For 10 crystals of space group Pm that contain oxygen I ran PBE+U calculations in VASP. The table shows the resulting volume per atom, band gap on the k-point mesh and maximum atomic spin moment. Gaps under 0.1 eV are given as zero. These results don't settle whether each crystal can be made, and some of them are purely hypothetical.

| crystal | volume per atom (Å³) | gap on the k-point mesh (eV) | max. spin moment of an atom (μB) |
|---|---|---|---|
| LaFe4Bi3O12 | 12.4 | 2.3 | 4.22 |
| Li5Ti6FeO16 | 10.7 | 2.2 | 4.24 |
| Ta3NbV4O20 | 17.1 | 2.1 | 0.00 |
| NaLiV4O10 | 13.1 | 1.2 | 1.02 |
| Ca5Mn4CO13 | 12.3 | 0.9 | 3.86 |
| Li2V3NiO10 | 12.8 | 0.8 | 2.00 |
| Mn3CrP4O16 | 11.9 | 0.3 | 3.91 |
| LiMn4TlO10 | 12.7 | 0.2 | 3.80 |
| V3MnAg2O10 | 13.7 | 0.0 | 3.75 |
| V3NiAg2O10 | 14.0 | 0.0 | 1.78 |

The maximum atomic spin moment ranges from 0.00 μB for Ta3NbV4O20 up to 4.24 μB for Li5Ti6FeO16. In general, the volume per atom goes down as the maximum atomic spin moment goes up. Where the maximum atomic spin moment is larger, the volume per atom tends to be smaller.

One case that doesn't fit is LaFe4Bi3O12 compared with Ca5Mn4CO13. The maximum atomic spin moment of LaFe4Bi3O12 is 4.22 μB and that of Ca5Mn4CO13 is 3.86 μB, but the volume per atom of LaFe4Bi3O12 (12.4 Å³) is larger than the 12.3 Å³ of Ca5Mn4CO13. I get a mean maximum atomic spin moment of 1.71 μB for the 5 crystals that contain vanadium and 4.01 μB for all others.